# Table of elastic constant C11, Poisson's ratio and shear modulus for crystals that contain niobium

For 12 crystals that contain niobium, the elastic constant C11, Poisson's ratio and shear modulus were calculated at the PET-OMat-S level using UPET 0.3.1. The results are collected in the following table.

```
crystal              C11 (GPa)  Poisson's ratio  shear modulus (GPa)
Nb2GaAsS4 (P-3m1)        129.9           0.4000                 15.3
Nb4FeS8 (F-43m)           89.1           0.4084                 15.5
NbVAg2O6 (R3)            163.5           0.4259                 15.8
Nb5Mo3 (R32)             261.1           0.3859                 49.2
HfNbRu4Si4 (P4/mmm)      279.0           0.3606                 60.4
Ti3TaNb4Ru8 (P4mm)       338.2           0.3416                 76.5
Nb5S4 (I4/m)             215.5           0.2655                 76.9
Nb2Mo3 (R-3m)            320.5           0.3432                 77.3
NbAl2Ru3 (P-3m1)         352.2           0.2937                103.0
TaNbW2CN3 (P4mm)         544.1           0.3588                103.2
NbAlRu2 (Heusler)        382.2           0.2838                113.4
Zr2Nb2WC5 (R-3m)         468.0           0.2438                162.6
```

Crystals with a higher elastic constant C11 tend to have a higher shear modulus as well. An exception: HfNbRu4Si4 has a higher elastic constant C11 than Nb5S4 (279.0 GPa and 215.5 GPa), but the shear modulus of HfNbRu4Si4, 60.4 GPa, is lower than that of Nb5S4, 76.9 GPa.